## Calculated values of net spin moment per atom and band gap on the k-point mesh across crystals that contain scandium

For 11 crystals that contain scandium, the net spin moment per atom and band gap on the k-point mesh were calculated with PBE+U using VASP, and the results are collected in the table below. Gaps under 0.1 eV are given as zero. The calculations do not produce the mean atomic mass, which is determined by the formula of each crystal.

\begin{tabular}{lrrr}
\hline
crystal & mean atomic mass (u) & net moment per atom (μB) & gap on the k-point mesh (eV) \\
\hline
Gd2ScNbO7 (Imma) & 51 & 1.273 & 2.4 \\
ScNbCo2O6 (R3) & 35 & 0.000 & 2.3 \\
LiScCoF6 (P4\_2nm) & 25 & 0.333 & 3.6 \\
Sr2Sc2CoO6 (Cmce) & 38 & 0.254 & 0.0 \\
Sr4Sc2Ni2O9 (Fmmm) & 41 & 0.000 & 2.2 \\
SrScFeO4 (P2\_12\_12\_1) & 36 & 0.000 & 2.9 \\
K3ScCo2O6 (Pnnm) & 31 & 0.000 & 1.6 \\
ScV3CoO8 (Cc) & 30 & 0.077 & 1.4 \\
BaScCoF7 (C2/c) & 37 & 0.300 & 3.4 \\
NaScMnO4 (Imma) & 27 & 0.429 & 1.2 \\
ScNiF5 (Cmcm) & 28 & 0.000 & 5.2 \\
\hline
\end{tabular}

In this table, the band gap on the k-point mesh and the net spin moment per atom show no clear relationship.